## Basal-plane Drude plasma energy, elastic constant C33 and transverse speed of sound across crystals that contain silicon

Below are r2SCAN values of basal-plane Drude plasma energy, elastic constant C33 and transverse speed of sound for 7 crystals that contain silicon, obtained with the unnamed code.

| crystal | structure | basal-plane Drude plasma energy (eV) | C33 (GPa) | transverse speed of sound (km/s) |
|---|---|---|---|---|
| ZrNbSi2 | R-3m | 4.008 | 178.7 | 3.3 |
| HfNbSi2 | R-3m | 4.332 | 185.4 | 2.8 |
| NbMoSi | P3m1 | 6.190 | 262.0 | 2.6 |
| Nb2Si | CdI2 type | 5.476 | 263.9 | 2.6 |
| TaSiC2 | P-4m2 | 5.030 | 343.1 | 3.0 |
| TaWSi2Ge2 | P4mm | 4.516 | 434.0 | 3.9 |
| Mo2SiC | P-6m2 | 3.475 | 536.8 | 4.5 |

The basal-plane Drude plasma energy is highest for NbMoSi, at 6.190 eV, and lowest for Mo2SiC, at 3.475 eV. Basal-plane Drude plasma energy and transverse speed of sound tend to move in opposite directions across the table. TaSiC2 and HfNbSi2 run against this trend. The basal-plane Drude plasma energy of TaSiC2 is higher (5.030 eV against 4.332 eV), but its transverse speed of sound is higher (3.0 km/s against 2.8 km/s).